# Computed distance to the site's neighbours, substitution energy and density of states near the Fermi level for a set of copper-doped crystals

We collect here the distance to the site's neighbours, substitution energy and density of states near the Fermi level of 8 copper-doped crystals. Each value was computed with r2SCAN+SOC using the unnamed code.

| crystal | crystal structure | defect | mean distance to neighbours (Å) | substitution energy (eV) | DOS within 0.4 eV of the Fermi level (states/eV per atom) |
|---|---|---|---|---|---|
| Ba3Al3Ga2 | P6_3/mmc | Cu-doped, cell of 32 atoms | 2.4746 | 1.0 | 0.41 |
| AlRu | CsCl type | Cu-doped, cell of 32 atoms | 2.5568 | 2.4 | 0.78 |
| Ta2Si | I4/mcm | Cu-doped, cell of 24 atoms | 2.5992 | 1.4 | 0.51 |
| AlPt | P2_13 | Cu-doped, cell of 32 atoms | 2.6257 | 1.3 | 0.12 |
| TaBe2 | cubic Laves | Cu-doped, cell of 24 atoms | 2.7126 | 0.6 | 0.50 |
| PtMo3 | Pm-3n | Cu-doped, cell of 32 atoms | 2.7348 | 0.9 | 0.91 |
| Ag | P6_3/mmc | Cu-doped, cell of 36 atoms | 2.8543 | 0.4 | 0.27 |
| Nb3Au2 | I4/mmm | Cu-doped, cell of 25 atoms | 2.9850 | 0.5 | 0.62 |

In most cases, a larger distance to the site's neighbours goes with a lower substitution energy. One exception concerns Cu-doped Ta2Si and Cu-doped Ba3Al3Ga2. Of the two, Cu-doped Ta2Si has the larger distance to the site's neighbours, at 2.5992 Å compared with 2.4746 Å. Its substitution energy of 1.4 eV is nevertheless higher than the 1.0 eV found for Cu-doped Ba3Al3Ga2. The 3 crystals that contain aluminium have a mean substitution energy of 1.6 eV. The remaining crystals average 0.8 eV.

The defects are neutral. Their energies refer to atoms exchanged with the pure elements.